For 9 point defects in crystals that contain arsenic, the table gives the distance to the site's neighbours and change in volume per atom. The values come from calculations with SevenNet-l3i5+D3(BJ), carried out in SevenNet.

| crystal | crystal structure | defect | mean distance to neighbours (Å) | change in volume (%) |
|---|---|---|---|---|
| As2Te3 | C2/m | 8.33% O | 2.828 | -2.85 |
| Al4AsP3 | Amm2 | C-doped, cell of 48 atoms | 2.007 | -2.50 |
| In6SbAs5 | Pm | 8.33% Cd | 2.634 | -0.68 |
| SbAs5Te7Se2 | P3m1 | S-doped, cell of 45 atoms | 2.515 | -0.41 |
| Ga4As2PN | I-4 | C-doped, cell of 32 atoms | 1.990 | 0.10 |
| Ga3InAs2P2 | R3m | Ge-doped, cell of 32 atoms | 2.486 | 0.95 |
| In2AsP | R3m | Pb-doped, cell of 28 atoms | 2.730 | 1.43 |
| BaZnAsF | P4/nmm | 25% O | 2.527 | 1.43 |
| Al2AsP | R3m | Pb-doped, −1% biaxial strain in the (0001) plane, cell of 28 atoms | 2.662 | 1.64 |

Among these crystals, As2Te3 with 8.33% O reaches the largest distance to the site's neighbours. The crystal with the smallest distance to the site's neighbours is C-doped Ga4As2PN. No clear trend links the distance to the site's neighbours to the change in volume per atom here.